The table below gives the formation energy and volume per atom for 11 crystals of space group Pmmm that contain silicon, all of them calculated with r2SCAN in the unnamed code.

\begin{tabular}{lrr}
\hline
crystal & formation energy (eV/atom) & volume per atom (Å³) \\
\hline
HfTaSi2 & -0.321 & 16.424 \\
ZrTa3Si4 & -0.284 & 16.238 \\
HfPdWSi & -0.278 & 15.820 \\
HfTi2TaSi4 & -0.422 & 15.506 \\
TiTaSi2 & -0.385 & 15.023 \\
Ta3VSi4 & -0.242 & 14.996 \\
NbVSi2 & -0.291 & 14.271 \\
TiIrSi2 & -0.526 & 13.604 \\
ZrHf2SiO8 & -3.319 & 11.537 \\
Zr3SiO8 & -3.095 & 10.251 \\
HfSiGe2O8 & -2.400 & 9.859 \\
\hline
\end{tabular}

I find the largest volume per atom for HfTaSi2 (16.424 Å³) and the smallest volume per atom for HfSiGe2O8 (9.859 Å³). As a rule, though not without exception, a crystal with a larger volume per atom also has a higher formation energy here. This does not hold for HfTaSi2 and Ta3VSi4. Although HfTaSi2 has the larger volume per atom (16.424 Å³ against 14.996 Å³), its formation energy (-0.321 eV/atom) is lower than that of Ta3VSi4 (-0.242 eV/atom). Splitting the table, the 3 crystals that contain oxygen average 10.549 Å³ in volume per atom, while the others average 15.235 Å³.